### The work function and density of states near the Fermi level of films that contain zinc

I ran optB86b-vdW calculations in VASP for 6 films that contain zinc, and the table gives the work function and density of states near the Fermi level that came out of them. All structures come from an earlier relaxation with PBEsol.

```
crystal          crystal structure                    film  work function (eV)  DOS within 0.2 eV of the Fermi level (states/eV per atom)
TiZn3(111)              Cu3Au type                  17.8 Å                 4.1                                                       0.78
ZnAlPd(110)                      –  8 Å, Zn at the surface                 4.2                                                       0.39
ZnAl2HgPd2(110)                  –  8 Å, Hg at the surface                 4.3                                                       0.46
ZnAl2AgPd2(110)                  –  8 Å, Ag at the surface                 4.5                                                       0.42
ZnAl4Pd(11-20)                R-3m                   8.3 Å                 4.6                                                       0.45
ZnAl2GaPd2(110)                  –  8 Å, Ga at the surface                 4.6                                                       0.45
```

Knowing the work function of a crystal in this table tells me little about its density of states near the Fermi level.